This exercise uses calculated data for 10 crystals of space group Pm-3m that contain oxygen. The table gives density, formation energy and mean nearest-neighbour distance, obtained with SCAN in VASP 6.6.1. One column is not a calculated result. The mean atomic mass follows from the formula of each crystal.

```
crystal	density (g/cm³)	formation energy (eV/atom)	mean atomic mass (u)	mean nearest-neighbour distance (Å)
Ba3ZnO	5.1	-1.166	98.67	2.95
Sr3ZnO	4.2	-1.224	68.85	2.79
Sr3SiO	4.0	-1.487	61.39	2.72
Ca3SnO	3.8	-1.811	50.99	2.61
Ca3ZnO	3.0	-1.363	40.32	2.60
SrPb3O4	9.2	-1.527	96.65	2.60
Sr3PbO4	6.4	-2.568	66.76	2.58
Ca3SiO	2.6	-1.648	32.86	2.54
Mg3SiO	2.7	-1.150	23.40	2.25
Cr3GaO	7.3	-0.241	48.34	2.06
```

Compare any two crystals in the table. In most cases, the one with the higher mean atomic mass also has the larger mean nearest-neighbour distance. An exception to the trend: SrPb3O4 has a higher mean atomic mass than Sr3SiO (96.65 u against 61.39 u), but a smaller mean nearest-neighbour distance (2.60 Å against 2.72 Å). The mean nearest-neighbour distance ranges from 2.06 Å for Cr3GaO to 2.95 Å for Ba3ZnO. So Ba3ZnO has the largest value, and Cr3GaO has the smallest.